# Crystals that contain silicon, mean nearest-neighbour distance and density from calculation

We report calculated mean nearest-neighbour distance and density for 18 crystals that contain silicon. Calculations used SevenNet-l3i5 in SevenNet. Mean atomic mass is determined by the formula and was not computed.

| crystal | structure | mean atomic mass (u) | mean nearest-neighbour distance (Å) | density (g/cm³) |
|---|---|---|---|---|
| NiRu3Si3Ge | Pm | 64.85 | 2.4130 | 7.83 |
| HfSi2SnO8 | P-1 | 40.11 | 1.8318 | 6.56 |
| Pd6SiGe2 | P-62m | 90.21 | 2.5188 | 9.91 |
| ZnCrSi | C2 | 48.49 | 2.4609 | 6.09 |
| PdRu2Si3 | P4mm | 65.47 | 2.3763 | 7.87 |
| Co2SiGe | Pmma | 54.65 | 2.3402 | 7.53 |
| Mg4SiSnO8 | P3m1 | 26.57 | 1.8778 | 3.78 |
| Mn3FeSi4 | R3 | 41.62 | 2.2811 | 6.05 |
| Cd6SiGeO2 | Imm2 | 80.72 | 2.4505 | 7.00 |
| Ti3TaSi8 | C222 | 45.77 | 2.5466 | 5.30 |
| SiGeSnPbO8 | Imm2 | 46.22 | 1.8805 | 6.92 |
| SiSn3C4 | P-43m | 54.03 | 2.0331 | 6.10 |
| Co2Ni2RuSi10 | R3m | 41.14 | 2.3154 | 5.10 |
| Si2Te3S | C2 | 78.50 | 2.3571 | 3.98 |
| HfSi4GeN8 | Pm | 33.97 | 1.7696 | 4.71 |
| LaFeSi | P4/nmm | 74.28 | 2.5630 | 6.17 |
| SiSnC2 | P6_3mc | 42.70 | 1.9700 | 5.36 |
| Cu2HgSiTeSeS2 | Cm | 78.31 | 2.3320 | 5.69 |

Among the listed crystals, mean nearest-neighbour distance is largest for LaFeSi (2.5630 Å) and smallest for HfSi4GeN8 (1.7696 Å). A larger mean nearest-neighbour distance is mostly accompanied by a higher mean atomic mass. For Ti3TaSi8 and Cu2HgSiTeSeS2 the trend does not hold: Ti3TaSi8 has the larger mean nearest-neighbour distance (2.5466 Å, 2.3320 Å for Cu2HgSiTeSeS2), and its mean atomic mass of 45.77 u is lower than the 78.31 u of Cu2HgSiTeSeS2. Another exception concerns ZnCrSi and Si2Te3S. Although ZnCrSi has the larger mean nearest-neighbour distance of the two (2.4609 Å against 2.3571 Å), the mean atomic mass of ZnCrSi is lower (48.49 u against 78.50 u). Mean nearest-neighbour distance is almost the same for Ti3TaSi8 and LaFeSi (2.5466 Å, 2.5630 Å), whereas their mean atomic mass values are 45.77 u and 74.28 u. It is not established by these calculations that all listed crystals can be synthesised, and some of them exist only as models.